Maximum zone-centre phonon frequency without LO shift and density for crystals that contain cadmium

This table holds calculated maximum zone-centre phonon frequency without LO shift and density for 15 crystals that contain cadmium. The method was SevenNet-l3i5, and the program was SevenNet.

```
crystal	structure	max. phonon at Γ, no LO shift (cm⁻¹)	density (g/cm³)
SrCdS2O8	Amm2	1076.1	3.88
Ti2CdGeO6	R3	650.8	4.87
BaCdSeO	Pm	425.0	5.76
CdGeP2	I-42d	319.0	4.42
Zn3CdS4	Amm2	314.7	3.99
MgCdS2	P3m1	306.2	3.38
K4CdP2	R-3m	303.4	2.14
LiDy4Cd2Fe	R-3m	264.8	7.87
MgCdTe2	R3m	233.1	4.58
ThCdSe3	Cmcm	207.2	7.33
ZrAlCd2	Heusler	168.0	6.94
Cd2AuPtGe2	R-3m	137.0	9.63
Hf2Cd	I4/mmm	135.5	11.85
In8CdPt	C222	128.3	7.83
ZnCd3	Cu3Au type	113.2	8.00
```

In most cases, where the maximum zone-centre phonon frequency without LO shift is higher, the density is lower. The trend fails for Ti2CdGeO6 against K4CdP2. Maximum zone-centre phonon frequency without LO shift: 650.8 cm⁻¹ and 303.4 cm⁻¹. Density: 4.87 g/cm³ and 2.14 g/cm³. The density of Ti2CdGeO6 is higher despite the higher maximum zone-centre phonon frequency without LO shift. Of all entries, SrCdS2O8 shows the highest maximum zone-centre phonon frequency without LO shift, 1076.1 cm⁻¹. At the other end is ZnCd3, with 113.2 cm⁻¹. Among the 3 crystals that contain oxygen, the mean maximum zone-centre phonon frequency without LO shift is 717.3 cm⁻¹. Among the others it is 219.2 cm⁻¹.